**Densities of states near the Fermi level across crystals of space group Pm**

I ran PBEsol calculations in CP2K for 7 crystals of space group Pm, and the table collects the resulting densities of states near the Fermi level. The atomic positions and cell shapes were taken from a prior PBE relaxation. The mean atomic mass column comes from the chemical formula alone, not from the calculations.

| crystal | mean atomic mass (u) | DOS within 0.2 eV of the Fermi level (states/eV per atom) |
|---|---|---|
| Pt4SiGe3 | 128.3 | 0.46 |
| TaNbMo2As4 | 95.7 | 0.57 |
| NiPd2PtGe4 | 94.6 | 0.32 |
| TiPt3Si4 | 93.2 | 0.57 |
| NiPtSiGe | 88.6 | 0.36 |
| NiPd2PtSi4 | 72.4 | 0.30 |
| Co2PdPtSi4 | 66.5 | 0.29 |

With mean atomic masses of 94.6 u and 93.2 u, NiPd2PtGe4 and TiPt3Si4 are very close in mean atomic mass. Their densities of states near the Fermi level, 0.32 states/eV per atom and 0.57 states/eV per atom, are not. The mean atomic mass and the density of states near the Fermi level broadly move together here. A higher mean atomic mass usually means a higher density of states near the Fermi level, though not in every case. Pt4SiGe3 and TiPt3Si4 are a case where the trend breaks. Although Pt4SiGe3 has the higher mean atomic mass, at 128.3 u versus 93.2 u, its density of states near the Fermi level is lower, at 0.46 states/eV per atom versus 0.57 states/eV per atom.